Crystals of four elements: density, volume per atom and formation energy

For 17 crystals of four elements, we calculate the density, volume per atom and formation energy with r2SCAN, running the calculations in VASP 6.6.1, and collect the results in the table below. The formula alone fixes the mean atomic mass, so this column is not a computed result.

```
crystal	structure	density (g/cm³)	volume per atom (Å³)	mean atomic mass (u)	formation energy (eV/atom)
LaAl2FeO6	Fm-3m	5.62	10.182	34	-2.731
Mg5ZnAl4N8	P1	3.41	11.015	23	-1.101
ZrHfCN	P3m1	9.98	12.300	74	-1.418
LiTi2AlO6	Pmm2	2.92	12.828	23	-2.948
Al6CoPtRu4	P4/mmm	8.65	13.118	68	-0.783
Ba3TiSn2O9	P4/mmm	6.80	13.696	56	-2.813
NaLaW2O8	I-4	6.57	13.849	55	-2.758
VMo3Si4Ge4	Imm2	7.29	14.070	62	-0.233
ZrTi2MoSi4	Pmm2	5.20	15.778	49	-0.418
Al2In4SbN5	Cm	5.75	16.958	59	-0.305
CuAuSnSb	P3m1	9.85	21.120	125	-0.059
KNaAg4S3	Cm	5.02	21.685	66	-0.559
Al2Ga5Sb3As4	R3m	4.97	25.457	76	-0.346
GaIn3Te2Se2	F222	5.73	29.982	103	-0.395
BeSn2Pb2Te5	P4mm	7.11	30.314	130	-0.014
AlInAg2Te4	I-4	5.57	32.338	108	-0.408
AlInAg2Te4	P222_1	5.57	32.359	108	-0.405
```

AlInAg2Te4 (P222_1) has the largest volume per atom in the table, 32.359 Å³, while LaAl2FeO6 has the smallest, 10.182 Å³. Where the volume per atom is larger, the mean atomic mass tends to be higher too. The trend does not hold for ZrTi2MoSi4 and ZrHfCN. The volume per atom of ZrTi2MoSi4 (15.778 Å³) exceeds that of ZrHfCN (12.300 Å³), while the mean atomic mass of ZrTi2MoSi4 (49 u) is lower than the 74 u of ZrHfCN. Compare Al2In4SbN5 with Al6CoPtRu4 and the rule fails again. The volume per atom is larger for Al2In4SbN5, 16.958 Å³ rather than 13.118 Å³. The mean atomic mass, however, is lower for Al2In4SbN5: 59 u, where Al6CoPtRu4 has 68 u.